# Distance to the site's neighbours and density of states near the Fermi level for a set of point defects in crystals that contain zirconium

Each row holds one of 8 point defects in crystals that contain zirconium, together with its distance to the site's neighbours and density of states near the Fermi level. The values come from PBEsol calculations run in the unnamed code.

```
crystal,crystal structure,defect,mean distance to neighbours (Å),DOS within 0.4 eV of the Fermi level (states/eV per atom)
Zr5C3N2,R-3m,"Ti-doped, cell of 30 atoms",2.245,0.2
ZrTaC2,R-3m,12.5% W,2.209,0.3
ZrHfSbAs,P6_3mc,"Nb-doped, cell of 32 atoms",2.754,0.3
Zr2SiGe,Pmn2_1,25% Ga,2.764,0.3
ZrPtSi2,Pmn2_1,"Zn-doped, cell of 32 atoms",2.636,0.3
Zr2Mo2SiC3,P6_3mc,25% Sc,2.293,0.4
ZrTiSn2,Pmn2_1,"Pb-doped, cell of 32 atoms",3.029,0.5
ZrTiCoSi2,I-4m2,"Nb-doped, cell of 25 atoms",3.055,0.9
```

Of all entries, Nb-doped ZrTiCoSi2 has the highest density of states near the Fermi level (0.9 states/eV per atom) and Ti-doped Zr5C3N2 the lowest (0.2 states/eV per atom). On the whole, distance to the site's neighbours follows density of states near the Fermi level: where the density of states near the Fermi level is higher, the distance to the site's neighbours tends to be larger. Against this tendency, Zr2Mo2SiC3 with 25% Sc has a higher density of states near the Fermi level than Zr2SiGe with 25% Ga (0.4 states/eV per atom against 0.3 states/eV per atom) but a smaller distance to the site's neighbours (2.293 Å against 2.764 Å).